**The elastic constant C11 and mean nearest-neighbour distance of crystals of two elements**

For 18 crystals of two elements, the elastic constant C11 and mean nearest-neighbour distance were calculated with PET-OMAD-S in UPET. The values are collected in the following table.

| crystal | structure | C11 (GPa) | mean nearest-neighbour distance (Å) |
|---|---|---|---|
| LaTe | rock salt | 164 | 3.195 |
| LaZn | CsCl type | 45 | 3.185 |
| ZrCd3 | I4/mmm | 123 | 3.004 |
| NbIr | P4/mmm | 396 | 2.784 |
| MgPd3 | Cu3Au type | 171 | 2.762 |
| Al3Rh | Cu3Au type | 198 | 2.720 |
| CuAg | P4/mmm | 197 | 2.680 |
| RhRe | P4/mmm | 641 | 2.664 |
| InAs | Pa-3 | 86 | 2.625 |
| ScP | rock salt | 239 | 2.623 |
| RhRu | P-3m1 | 546 | 2.617 |
| Ge7Sn | P-43m | 92 | 2.492 |
| ZnSe | zinc blende | 85 | 2.440 |
| MnSi | CsCl type | 319 | 2.397 |
| Si7Sn | P-43m | 118 | 2.393 |
| Si7Ge3 | R3m | 150 | 2.368 |
| ZrN | WC type | 378 | 2.302 |
| Ge7C | P3m1 | 128 | 2.272 |

Here the elastic constant C11 varies without clear regard to the mean nearest-neighbour distance. CuAg and RhRe have nearly the same mean nearest-neighbour distance, 2.680 Å and 2.664 Å, but clearly different values of elastic constant C11, 197 GPa and 641 GPa.